Below are Young's modulus, elastic constant C13, elastic constant C44 and elastic constant C33 of 10 crystals of space group P6_3/mcm. None of the values is measured. They were computed in MACE with MACE-MPA-0.

<table>
<tr><th>crystal</th><th>Young's modulus (GPa)</th><th>C13 (GPa)</th><th>C44 (GPa)</th><th>C33 (GPa)</th></tr>
<tr><td>Ba6GaN5</td><td>44.7</td><td>22.5</td><td>10</td><td>86.00</td></tr>
<tr><td>Ta3SnSe6</td><td>80.2</td><td>32.1</td><td>24</td><td>80.65</td></tr>
<tr><td>Sc5FeSb3</td><td>86.7</td><td>29.8</td><td>27</td><td>97.18</td></tr>
<tr><td>Sc5NiSb3</td><td>95.7</td><td>33.8</td><td>33</td><td>101.43</td></tr>
<tr><td>Hf3Cr2Al3</td><td>148.1</td><td>63.5</td><td>57</td><td>218.68</td></tr>
<tr><td>Zr5Bi3P</td><td>162.2</td><td>61.8</td><td>70</td><td>148.81</td></tr>
<tr><td>Nb5P6</td><td>185.1</td><td>84.6</td><td>89</td><td>177.65</td></tr>
<tr><td>Zr3Mo2Si3</td><td>207.2</td><td>76.4</td><td>55</td><td>385.61</td></tr>
<tr><td>Nb3W2Si3</td><td>236.6</td><td>120.6</td><td>58</td><td>436.70</td></tr>
<tr><td>Nb5C6</td><td>294.5</td><td>185.6</td><td>116</td><td>402.09</td></tr>
</table>

The elastic constant C13 and the Young's modulus tend to rise together. Crystals with a higher elastic constant C13 mostly have a higher Young's modulus. Ta3SnSe6 goes against this trend. Its elastic constant C13 is higher than that of Sc5FeSb3, 32.1 GPa against 29.8 GPa. Yet its Young's modulus is lower, 80.2 GPa against 86.7 GPa. Of the crystals listed, 3 contain niobium. On average, their Young's modulus is 238.7 GPa. For the others it is 117.8 GPa.